# Calculated ionisation energy, surface energy and minimum direct gap of films with (100) faces

The table below lists the ionisation energy, surface energy and minimum direct gap of 19 films with (100) faces, calculated with r2SCAN in the unnamed plane-wave code.

| crystal | crystal structure | film | ionisation energy (eV) | surface energy (J/m²) | minimum direct gap (eV) |
|---|---|---|---|---|---|
| Cu2GeSe2S(100) | Cmc2_1 | 11.5 Å | 4.93 | 0.21 | 0.68 |
| CdHgS2(100) | Pna2_1 | 3.6 Å | 5.74 | 0.26 | 1.71 |
| Ba2HfSe4(100) | I4/mmm | 5.1 Å | 4.89 | 0.33 | 2.11 |
| SrS3(100) | Aea2 | 13.5 Å | 4.64 | 0.33 | 1.40 |
| Zn4TeSe2S(100) | I-42m | 5.7 Å | 6.09 | 0.39 | 2.54 |
| Ag2HgSiTe4(100) | I-42m | 9.4 Å | 5.40 | 0.40 | 0.67 |
| CuSbS2(100) | Pnma | 9.0 Å | 5.10 | 0.46 | 0.72 |
| Sr5TeSe4(100) | I4/m | 14.9 Å | 4.58 | 0.55 | 2.57 |
| LaTaSi2O8(100) | I-4m2 | 6.9 Å | 7.43 | 0.58 | 3.66 |
| CdAg2SiS4(100) | I-42m | 5.5 Å | 6.16 | 0.60 | 2.78 |
| AlGa2In3P6(100) | C2 | 12.0 Å | 5.60 | 0.77 | 1.60 |
| BeAg2SnS4(100) | I-4 | 14.1 Å | 5.63 | 0.78 | 1.73 |
| Na3VO4(100) | I-42m | 12.5 Å | 5.64 | 0.85 | 2.98 |
| Ba2ZrO4(100) | I4/mmm | 8.3 Å | 3.92 | 0.93 | 3.31 |
| Mg2AlAgS4(100) | I-42m | 14.2 Å | 6.50 | 0.94 | 2.12 |
| ThSO(100) | P4/nmm | 5.9 Å | 5.54 | 1.23 | 2.90 |
| ZrO2(100) | P4_2/nmc | 10.8 Å | 6.09 | 1.26 | 4.05 |
| SiO2(100) | rutile | 8.5 Å | 9.07 | 1.33 | 5.62 |
| HfO2(100) | P4_2/nmc | 5.4 Å | 4.94 | 2.01 | 3.10 |

With a surface energy of 2.01 J/m², HfO2(100) stands at the top of the set. Cu2GeSe2S(100) stands at the bottom, with 0.21 J/m². The data suggest a general tendency: where the minimum direct gap is larger, the surface energy is usually higher too.

An exception is LaTaSi2O8(100). Its minimum direct gap (3.66 eV) is larger than that of Mg2AlAgS4(100) (2.12 eV), yet its surface energy, 0.58 J/m², is lower than the 0.94 J/m² of Mg2AlAgS4(100). The 7 crystals that contain oxygen have a mean surface energy of 1.17 J/m², compared with 0.50 J/m² for the remaining ones.